Calculated maximum gap near the Fermi level and maximum atomic spin moment for 13 point defects in crystals that contain oxygen follow. Method: LDA, program: SIESTA 5.4.2. These calculations start from structures relaxed with PBEsol.

| crystal | crystal structure | defect | max. gap near the Fermi level (eV) | max. spin moment of an atom (μB) |
|---|---|---|---|---|
| Li3TaO4 | C2/c | P-doped, cell of 32 atoms | 1.557 | 0.556 |
| Ba3Sr3P4O16 | C2/m | Cl-doped, cell of 26 atoms | 1.846 | 0.470 |
| ScZnInO4 | R3m | N-doped, cell of 28 atoms | 1.138 | 0.592 |
| SiO2 | C2 | 12.5% Sb | 3.531 | 0.378 |
| TiSiO4 | C2 | 4.17% N | 2.743 | 0.687 |
| BeO | wurtzite | Be vacancy, cell of 35 atoms | 7.084 | 0.385 |
| BaTiO3 | P4mm | Ti vacancy, cell of 39 atoms | 2.132 | 0.538 |
| Hf3TiO8 | I-42m | H interstitial, cell of 25 atoms | 3.372 | 0.527 |
| Al2O3 | R-3c | Al vacancy, cell of 39 atoms | 5.729 | 0.384 |
| Mg2ZnO3 | P-3m1 | N-doped, +3% biaxial strain in the (0001) plane, cell of 24 atoms | 2.316 | 0.527 |
| NaNO3 | R-3c | 4.17% Cl | 1.184 | 0.351 |
| SnC3O8 | C2 | Al-doped, cell of 24 atoms | 1.889 | 0.363 |
| YSc2InO6 | R3 | In interstitial, cell of 41 atoms | 1.508 | 0.221 |

In this set, maximum atomic spin moment does not follow maximum gap near the Fermi level in any clear way. At the top of the maximum gap near the Fermi level range is the Be vacancy in BeO with 7.084 eV. At the bottom is N-doped ScZnInO4 with 1.138 eV.